Calculated surface energy and mean nearest-neighbour distance for films with (100) faces that contain tin

The following table gives calculated values of surface energy and mean nearest-neighbour distance for 13 films with (100) faces that contain tin. All calculations used PET-MAD-S 1.6 and were run in UPET 0.3.1.

```json
[
  {"crystal": "Sn2SeS(100)", "crystal structure": "Pmn2_1", "film": "4.1 Å", "surface energy (J/m²)": 0.287, "mean nearest-neighbour distance (Å)": 2.631},
  {"crystal": "CdSn4Se5(100)", "crystal structure": "I4/m", "film": "14.0 Å", "surface energy (J/m²)": 0.300, "mean nearest-neighbour distance (Å)": 2.755},
  {"crystal": "Sn(100)", "crystal structure": "Imma", "film": "8.6 Å", "surface energy (J/m²)": 0.419, "mean nearest-neighbour distance (Å)": 3.011},
  {"crystal": "AuSn4(100)", "crystal structure": "Ccce", "film": "13.1 Å", "surface energy (J/m²)": 0.506, "mean nearest-neighbour distance (Å)": 2.796},
  {"crystal": "BeAg2SnS4(100)", "crystal structure": "I-4", "film": "5.6 Å", "surface energy (J/m²)": 0.646, "mean nearest-neighbour distance (Å)": 2.209},
  {"crystal": "CuAgAu2Sn2(100)", "crystal structure": "Immm", "film": "4.1 Å", "surface energy (J/m²)": 0.703, "mean nearest-neighbour distance (Å)": 2.668},
  {"crystal": "Ag3Sn(100)", "crystal structure": "Pmmn", "film": "7.3 Å", "surface energy (J/m²)": 0.719, "mean nearest-neighbour distance (Å)": 2.921},
  {"crystal": "Cu3Sn(100)", "crystal structure": "Pmmn", "film": "8.5 Å", "surface energy (J/m²)": 1.065, "mean nearest-neighbour distance (Å)": 2.603},
  {"crystal": "Pd2GeSn(100)", "crystal structure": "Pmn2_1", "film": "7.1 Å", "surface energy (J/m²)": 1.108, "mean nearest-neighbour distance (Å)": 2.530},
  {"crystal": "Sr2TiSnO6(100)", "crystal structure": "I4/m", "film": "11.3 Å", "surface energy (J/m²)": 1.275, "mean nearest-neighbour distance (Å)": 2.047},
  {"crystal": "Si2GeSnC2(100)", "crystal structure": "I-4m2", "film": "6.9 Å", "surface energy (J/m²)": 1.473, "mean nearest-neighbour distance (Å)": 1.996},
  {"crystal": "Si2SnC3(100)", "crystal structure": "Imm2", "film": "8.1 Å", "surface energy (J/m²)": 2.442, "mean nearest-neighbour distance (Å)": 1.882},
  {"crystal": "Mg2SiSnN4(100)", "crystal structure": "I-4", "film": "9.5 Å", "surface energy (J/m²)": 3.140, "mean nearest-neighbour distance (Å)": 1.857}
]
```

As a rule, though not without exception, a crystal with a larger mean nearest-neighbour distance has a lower surface energy. An exception: Ag3Sn(100) has a larger mean nearest-neighbour distance than Sn2SeS(100) (2.921 Å and 2.631 Å), but the surface energy of Ag3Sn(100), 0.719 J/m², is higher than that of Sn2SeS(100), 0.287 J/m². At one end of the mean nearest-neighbour distance range stands Sn(100) with 3.011 Å. At the other end stands Mg2SiSnN4(100) with 1.857 Å.